Calculated shear modulus and formation energy for crystals of space group Pmmm

Calculated shear modulus and formation energy for 13 crystals of space group Pmmm (PET-MAD-S 1.6, UPET 0.3.1).

<table>
<tr><th>crystal</th><th>shear modulus (GPa)</th><th>formation energy (eV/atom)</th></tr>
<tr><td>CsCdIF2</td><td>14</td><td>−2.165</td></tr>
<tr><td>RbPbIBrCl</td><td>8</td><td>−1.495</td></tr>
<tr><td>CsKCa2P2</td><td>15</td><td>−0.692</td></tr>
<tr><td>ZrTi3Si4</td><td>51</td><td>−0.512</td></tr>
<tr><td>Ca3La3Sn2</td><td>18</td><td>−0.477</td></tr>
<tr><td>Ti3TaSi4</td><td>63</td><td>−0.454</td></tr>
<tr><td>TiNbV2Si4</td><td>64</td><td>−0.337</td></tr>
<tr><td>AlAuPt10As2</td><td>56</td><td>−0.332</td></tr>
<tr><td>ScTaH2</td><td>67</td><td>−0.308</td></tr>
<tr><td>Ti2AlCu</td><td>58</td><td>−0.246</td></tr>
<tr><td>TaVSi2</td><td>82</td><td>−0.210</td></tr>
<tr><td>VMoSi2</td><td>78</td><td>−0.157</td></tr>
<tr><td>Ta3AgPtW3</td><td>75</td><td>0.055</td></tr>
</table>

Of all entries, Ta3AgPtW3 shows the highest formation energy (0.055 eV/atom) and CsCdIF2 the lowest (−2.165 eV/atom). Most crystals with a higher shear modulus have a higher formation energy too, but the trend is not strict. The trend fails for Ti3TaSi4 and AlAuPt10As2. Although the shear modulus of Ti3TaSi4 is higher (63 GPa, against 56 GPa), its formation energy is lower, at −0.454 eV/atom against −0.332 eV/atom.